I ran PET-MAD-S 1.6 calculations in UPET for 7 crystals of space group Fm-3m, and the table below gives the density, mean nearest-neighbour distance and formation energy that came out of them. I included the mean atomic mass, though it comes from the formula alone and not from the calculations.

| crystal | density (g/cm³) | mean nearest-neighbour distance (Å) | formation energy (eV/atom) | mean atomic mass (u) |
|---|---|---|---|---|
| Li3Bi | 5.09 | 2.899 | −0.64 | 57.4 |
| YTl2AuCl6 | 5.04 | 2.843 | −1.49 | 90.7 |
| K2AgPdF6 | 4.27 | 2.266 | −2.13 | 40.6 |
| KNa2BiF6 | 3.27 | 2.476 | −2.55 | 40.8 |
| SnF3 | 3.49 | 2.032 | −2.57 | 43.9 |
| Cs2SrPbF6 | 5.08 | 2.584 | −3.21 | 67.5 |
| Cs2SiF6 | 3.87 | 2.029 | −3.45 | 45.3 |

The mean nearest-neighbour distance ranges from 2.029 Å for Cs2SiF6 up to 2.899 Å for Li3Bi. The formation energy follows the mean nearest-neighbour distance fairly well, in the sense that crystals whose mean nearest-neighbour distance is larger mostly have a higher formation energy too. Cs2SrPbF6 and K2AgPdF6 go against the trend. With a mean nearest-neighbour distance of 2.584 Å, Cs2SrPbF6 lies above K2AgPdF6 at 2.266 Å, while its formation energy is lower, at −3.21 eV/atom against −2.13 eV/atom.